Computed effective electron mass, band gap and formation energy across crystals with the zinc-blende structure

The table lists the effective electron mass, band gap and formation energy of 7 crystals with the zinc-blende structure, calculated with MS2 in GPAW.

| crystal | electron mass (mₑ) | band gap (eV) | formation energy (eV/atom) |
|---|---|---|---|
| BN | 0.37 | 5.0 | −1.2967 |
| GaP | 0.33 | 2.0 | −0.4105 |
| AlAs | 0.32 | 1.8 | −0.5971 |
| BP | 0.32 | 1.7 | −0.5334 |
| BAs | 0.30 | 1.5 | −0.1223 |
| AlSb | 0.31 | 1.5 | −0.2377 |
| GaAs | 0.05 | 0.9 | −0.3423 |

BAs has the highest formation energy, −0.1223 eV/atom, while BN has the lowest, −1.2967 eV/atom. As the formation energy increases, the band gap mostly decreases. BAs and GaAs run against this tendency: BAs has the higher formation energy (−0.1223 eV/atom against −0.3423 eV/atom), yet its band gap is larger, 1.5 eV against 0.9 eV. Down the group, the formation energy goes up and down: BAs −0.1223 eV/atom, AlAs −0.5971 eV/atom, GaAs −0.3423 eV/atom.